# Computed surface energy and mean nearest-neighbour distance across a set of films with (0001) faces

The table below lists the surface energy and mean nearest-neighbour distance of 13 films with (0001) faces, all calculated with MACE-MPA-0 in MACE 0.3.16.

```
crystal	crystal structure	film	surface energy (J/m²)	mean nearest-neighbour distance (Å)
SnO2(0001)	P3_221	6.4 Å	0.62	2.0056
Na3Sb(0001)	P6_3/mmc	18.9 Å	0.25	3.1250
In3Ni2(0001)	P-3m1	21.1 Å	0.89	2.6672
TaGe2(0001)	P6_222	4.5 Å	1.35	2.6662
Co3W(0001)	P6_3/mmc	6.1 Å	2.63	2.5026
Ag(0001)	P6_3/mmc	12.1 Å	0.70	2.9383
Al(0001)	P6_3/mmc	4.7 Å	0.69	2.8435
LiTaO3(0001)	R-3	4.8 Å	0.29	1.9503
Gd2O3(0001)	P-3m1	17.5 Å	0.79	2.3209
Co(0001)	P6_3/mmc	13.9 Å	2.24	2.4503
Na3P(0001)	P6_3/mmc	17.7 Å	0.35	2.9055
In2O3(0001)	R-3c	9.8 Å	1.13	2.1028
MgO(0001)	P6_3/mmc	8.5 Å	0.77	2.0185
```

Among these crystals, Na3Sb(0001) has the largest mean nearest-neighbour distance, 3.1250 Å, and LiTaO3(0001) the smallest mean nearest-neighbour distance, 1.9503 Å. For these entries, knowing the mean nearest-neighbour distance does not allow the surface energy to be judged in any clear way.